## Computed change in volume per atom and distance to the site's neighbours: point defects in crystals that contain palladium

The change in volume per atom and distance to the site's neighbours shown here for 9 point defects in crystals that contain palladium are calculated values. Quantum ESPRESSO was used, with PBEsol as the method.

```
crystal   crystal structure                      defect  change in volume (%)  mean distance to neighbours (Å)
HfPdSi                 Pnma  Ag-doped, cell of 24 atoms                   0.7                             2.84
TiPd3            Cu3Au type  Zr-doped, cell of 32 atoms                   1.0                             2.78
Li2InPd               F-43m  Pb-doped, cell of 32 atoms                   0.8                             2.77
PdPtSi2              P2_1/m                      25% Ag                   1.3                             2.69
Li2CdPd             Heusler                      25% In                   0.0                             2.69
Pd3Pb2S2               R-3m                      25% As                  -2.5                             2.63
MnPd              CsCl type  Cu-doped, cell of 32 atoms                  -0.5                             2.59
CuPd              CsCl type  Ni-doped, cell of 32 atoms                  -0.2                             2.55
PdSeS            P2_12_12_1                     12.5% N                  -6.8                             2.03
```

A tendency can be seen for the change in volume per atom to be larger in crystals whose distance to the site's neighbours is larger. Ag-doped HfPdSi and PdPtSi2 with 25% Ag go against this. Although the distance to the site's neighbours of Ag-doped HfPdSi (2.84 Å) is larger than that of PdPtSi2 with 25% Ag (2.69 Å), a smaller change in volume per atom is obtained for Ag-doped HfPdSi: 0.7 % against 1.3 %. For PdPtSi2 with 25% Ag, a change in volume per atom of 1.3 % is calculated, which is the largest in the table. The smallest change in volume per atom is that of PdSeS with 12.5% N, -6.8 %.